Calculated values of formation energy and band gap are given below for 13 crystals that contain caesium. All calculations were performed with PBEsol in GPAW 26.7.0.

| crystal | structure | formation energy (eV/atom) | band gap (eV) |
|---|---|---|---|
| Cs5RbF6 | P-3m1 | −2.653 | 5.396 |
| CsNaF2 | R-3m | −2.574 | 5.633 |
| CsCaI3 | Pnma | −1.827 | 3.438 |
| Cs2CdPbCl6 | Fm-3m | −1.558 | 2.289 |
| Cs2CdPbCl6 | P4/mmm | −1.540 | 0.997 |
| Cs2GePbBr6 | Fm-3m | −1.344 | 0.836 |
| CsRbInAgBr6 | F-43m | −1.274 | 0.000 |
| CsKTlAgCl6 | P4/nmm | −1.259 | 0.000 |
| Cs2Pd3Se4 | Fddd | −0.739 | 1.036 |
| CsLaSi4 | C222_1 | −0.168 | 0.000 |
| CsK3 | P4/mmm | 0.007 | 0.000 |
| CsKBa2Na8 | P3m1 | 0.015 | 0.000 |
| CsB3C5 | Amm2 | 0.147 | 0.000 |

Where the formation energy is higher, the band gap is usually smaller. One exception is given by Cs2Pd3Se4 and Cs2GePbBr6, with values of formation energy of −0.739 eV/atom and −1.344 eV/atom and values of band gap of 1.036 eV and 0.836 eV. Here the crystal with the higher formation energy, Cs2Pd3Se4, has the larger band gap. At the top of the range in formation energy stands CsB3C5 with 0.147 eV/atom. At the bottom stands Cs5RbF6 with −2.653 eV/atom.